## Calculated Fermi velocity and mean nearest-neighbour distance of crystals of space group P-3m1

Here we present Fermi velocity and mean nearest-neighbour distance for 8 crystals of space group P-3m1, all calculated with PBEsol in VASP 6.6.1.

| crystal | mean Fermi velocity (×10⁵ m/s) | mean nearest-neighbour distance (Å) |
|---|---|---|
| NaAuO2 | 2.1 | 2.30 |
| TiCrSb2 | 2.3 | 2.71 |
| VMoC2 | 3.1 | 2.13 |
| HfCrSb2 | 3.4 | 2.74 |
| ZrCrSb2 | 3.6 | 2.75 |
| InPdSn2 | 7.3 | 2.75 |
| In3Ag | 10.4 | 3.02 |
| AgAu2 | 12.8 | 2.86 |

Crystals with a larger mean nearest-neighbour distance tend to have a higher Fermi velocity as well. NaAuO2 and VMoC2 go against this trend: NaAuO2 has the larger mean nearest-neighbour distance of the two (2.30 Å against 2.13 Å), yet its Fermi velocity is lower (2.1 ×10⁵ m/s against 3.1 ×10⁵ m/s).

The series TiCrSb2 2.3 ×10⁵ m/s, ZrCrSb2 3.6 ×10⁵ m/s, HfCrSb2 3.4 ×10⁵ m/s gives a Fermi velocity without a consistent direction. The Fermi velocity ranges from 2.1 ×10⁵ m/s for NaAuO2 to 12.8 ×10⁵ m/s for AgAu2. The mean Fermi velocity comes to 3.1 ×10⁵ m/s across the 3 crystals that contain chromium, and to 7.1 ×10⁵ m/s across the others.